# Computed values for crystals that contain oxygen: effective hole mass, band gap and effective electron mass

The following data cover 9 crystals that contain oxygen. Their effective hole mass, band gap and effective electron mass were calculated with AM05, using SIESTA. Before these calculations, the crystal structures were relaxed with PBE.

```
crystal,structure,hole mass (mₑ),band gap (eV),electron mass (mₑ)
LaLuO3,P-3m1,3.82,3.07,1.681
MgCdSn2O6,R3,2.31,1.48,0.208
Mg4Zn3O7,Imm2,2.27,2.16,0.264
SiSn3O8,Pmmm,1.88,0.55,0.176
ZrSnPb2O6,P4/mmm,1.69,2.06,0.313
LaScAl2O6,R32,0.98,3.76,2.125
LaLuAl2O6,R32,0.94,4.89,1.792
LaScTiSnO6,F-43m,0.89,2.33,0.900
LaLuO3,I4/mcm,0.81,2.26,0.915
```

Of the crystals listed, LaLuAl2O6 has the largest band gap (4.89 eV) and SiSn3O8 the smallest band gap (0.55 eV). There is a general tendency for a larger band gap to be accompanied by a larger effective electron mass. Mg4Zn3O7 is an exception: its band gap is larger than that of ZrSnPb2O6 (2.16 eV against 2.06 eV), yet its effective electron mass is smaller (0.264 mₑ against 0.313 mₑ). Taking the 5 crystals that contain lanthanum separately gives a mean band gap of 3.26 eV, while the remaining crystals average 1.56 eV.